This table covers 13 crystals with the zinc-blende structure. The transverse speed of sound, elastic constant C11, band gap and Young's modulus shown for each were computed with LDA, and the runs were done in CP2K.

\begin{tabular}{lrrrr}
\hline
crystal & transverse speed of sound (km/s) & C11 (GPa) & band gap (eV) & Young's modulus (GPa) \\
\hline
HgS & 1.423 & 76 & 0.00 & 43.8 \\
HgTe & 1.346 & 57 & 0.00 & 39.5 \\
HgSe & 1.345 & 67 & 0.00 & 41.2 \\
NiSe & 1.399 & 126 & 0.00 & 36.9 \\
InSb & 1.958 & 66 & 0.00 & 57.7 \\
ZnO & 2.600 & 184 & 0.64 & 110.0 \\
CdTe & 1.600 & 58 & 0.68 & 41.0 \\
CdS & 1.927 & 78 & 0.86 & 50.0 \\
BP & 7.489 & 360 & 1.22 & 387.3 \\
SiC & 7.793 & 411 & 1.36 & 465.9 \\
ZnTe & 2.120 & 78 & 1.38 & 68.2 \\
AlP & 4.529 & 133 & 1.46 & 124.9 \\
AlN & 6.187 & 298 & 3.25 & 317.7 \\
\hline
\end{tabular}

The band gap and the transverse speed of sound tend to move in the same direction here, so crystals with a larger band gap generally have a higher transverse speed of sound. The trend does not hold for CdTe and InSb. With 0.68 eV against 0.00 eV, CdTe has the larger band gap, and still its transverse speed of sound, at 1.600 km/s, is lower than that of InSb, at 1.958 km/s. A second exception is CdS against ZnO: CdS has the larger band gap (0.86 eV against 0.64 eV), yet its transverse speed of sound of 1.927 km/s is lower than the 2.600 km/s of ZnO. With almost equal band gap (1.36 eV for SiC, 1.38 eV for ZnTe), these two still differ clearly in transverse speed of sound: 7.793 km/s against 2.120 km/s. Crystals that contain mercury, 3 in this table, average 0.00 eV in band gap, while the others average 1.08 eV.